**Crystals of space group P4_2/mnm and their minimum direct gaps**

The following table contains calculated values: the minimum direct gaps of 9 crystals of space group P4_2/mnm, obtained with PBE0 in VASP 6.6.1. The calculations use structures that had previously been relaxed with PBEsol. The mean atomic mass follows from the formula and is therefore not a calculated result.

\begin{tabular}{lrr}
\hline
crystal & mean atomic mass (u) & minimum direct gap (eV) \\
\hline
HfO2 & 70.2 & 6.39 \\
SnO2 & 50.2 & 3.46 \\
Na3AuO3 & 44.8 & 4.54 \\
NiF2 & 32.2 & 6.76 \\
Na3AgO3 & 32.1 & 3.90 \\
FeF2 & 31.3 & 4.69 \\
MnF2 & 31.0 & 5.67 \\
TiO2 & 26.6 & 4.08 \\
Na3CuO3 & 25.8 & 3.54 \\
\hline
\end{tabular}

In this table, the minimum direct gap and the mean atomic mass show no clear relation. Along Na3CuO3 3.54 eV, Na3AgO3 3.90 eV, Na3AuO3 4.54 eV, where one element descends its group, the minimum direct gap rises steadily. Of the crystals in the table, 6 contain oxygen. Their mean minimum direct gap is 4.32 eV, and that of the others 5.71 eV. The minimum direct gap ranges from 3.46 eV for SnO2 to 6.76 eV for NiF2.